### The band gaps of crystals that contain sulfur

Here we summarize revTPSS calculations in VASP 6.6.1 of the band gaps for 10 crystals that contain sulfur. The crystal structures were relaxed beforehand with PBEsol. Note that the mean atomic mass comes from the formula alone, not from the calculations.

| crystal | structure | band gap (eV) | mean atomic mass (u) |
|---|---|---|---|
| Zn6SeS5 | P-4m2 | 2.11 | 52.63 |
| Rb4GeS4 | P-43m | 2.62 | 60.30 |
| LaSO | Cmce | 1.61 | 62.32 |
| DyNbS4 | I-4m2 | 0.00 | 63.94 |
| GaAgSeS | I2_12_12_1 | 0.86 | 72.16 |
| TaSO | Cmmm | 0.00 | 76.34 |
| Ag2BiSbS4 | C2/m | 0.17 | 84.34 |
| Cd5Te4S | Imm2 | 0.76 | 110.45 |
| Sn8Te7S | Pmmm | 0.00 | 117.18 |
| Hg8Te7S | Pmmm | 0.00 | 158.12 |

On the whole, a higher mean atomic mass goes with a smaller band gap, but not in every case. Compare Cd5Te4S and DyNbS4. The mean atomic mass is higher for Cd5Te4S (110.45 u against 63.94 u), but the band gap of Cd5Te4S is larger (0.76 eV against 0.00 eV), contrary to the trend.